### Table of maximum shift of a host atom, density of states near the Fermi level and outward shift of the neighbours for point defects in crystals that contain niobium

Below are calculated values of the maximum shift of a host atom, density of states near the Fermi level and outward shift of the neighbours for 14 point defects in crystals that contain niobium. The method is r2SCAN, and the program is VASP 6.6.1.

<table>
<tr><th>crystal</th><th>crystal structure</th><th>defect</th><th>max. shift of a host atom (Å)</th><th>DOS within 0.4 eV of the Fermi level (states/eV per atom)</th><th>mean outward shift of neighbours (Å)</th></tr>
<tr><td>HfNbC2</td><td>P4/mmm</td><td>Hf-on-Nb antisite, cell of 32 atoms</td><td>0.02</td><td>0.2</td><td>0.02</td></tr>
<tr><td>NbAl3</td><td>I4/mmm</td><td>Al-on-Nb antisite, cell of 36 atoms</td><td>0.03</td><td>0.2</td><td>0.01</td></tr>
<tr><td>TaNbC</td><td>P3m1</td><td>Ta vacancy, cell of 26 atoms</td><td>0.09</td><td>0.4</td><td>0.09</td></tr>
<tr><td>NbPbO3</td><td>cubic perovskite</td><td>Pb vacancy, cell of 39 atoms</td><td>0.06</td><td>0.3</td><td>0.06</td></tr>
<tr><td>NbW4</td><td>I4/mmm</td><td>Nb-on-W antisite (next to 4 Nb and 4 W), cell of 25 atoms</td><td>0.01</td><td>0.4</td><td>0.01</td></tr>
<tr><td>Nb3Ga</td><td>Pm-3n</td><td>Ga-on-Nb antisite, cell of 32 atoms</td><td>0.07</td><td>1.0</td><td>0.03</td></tr>
<tr><td>TaNbW2</td><td>Pmmm</td><td>Ta vacancy, cell of 31 atoms</td><td>0.11</td><td>0.7</td><td>−0.08</td></tr>
<tr><td>Nb2W3</td><td>I4/mmm</td><td>W vacancy (next to 8 W), cell of 24 atoms</td><td>0.04</td><td>0.7</td><td>−0.04</td></tr>
<tr><td>Nb3Sn</td><td>Pm-3n</td><td>Nb vacancy, cell of 31 atoms</td><td>0.06</td><td>1.0</td><td>0.02</td></tr>
<tr><td>Nb3CN2</td><td>P-6m2</td><td>N-on-C antisite, cell of 24 atoms</td><td>0.01</td><td>0.4</td><td>0.01</td></tr>
<tr><td>HfNbCN</td><td>R3m</td><td>Nb-on-Hf antisite, cell of 28 atoms</td><td>0.03</td><td>0.3</td><td>0.00</td></tr>
<tr><td>Nb2MoSi6</td><td>C222</td><td>Si vacancy (next to 3 Mo, 2 Nb and 9 Si), cell of 35 atoms</td><td>0.18</td><td>0.3</td><td>−0.04</td></tr>
<tr><td>NbGe3</td><td>Pm-3n</td><td>Ge-on-Nb antisite, cell of 32 atoms</td><td>0.12</td><td>0.8</td><td>0.12</td></tr>
<tr><td>Nb2VN3</td><td>R32</td><td>Nb-on-V antisite, cell of 24 atoms</td><td>0.03</td><td>0.1</td><td>0.03</td></tr>
</table>

Knowing the maximum shift of a host atom of a crystal here says little about its outward shift of the neighbours. Of all crystals in the table, the Ge-on-Nb antisite in NbGe3 has the largest outward shift of the neighbours, at 0.12 Å. The smallest outward shift of the neighbours belongs to the Ta vacancy in TaNbW2, at −0.08 Å. Among the crystals, 3 contain tungsten. Their mean outward shift of the neighbours is −0.04 Å, against 0.03 Å for the rest.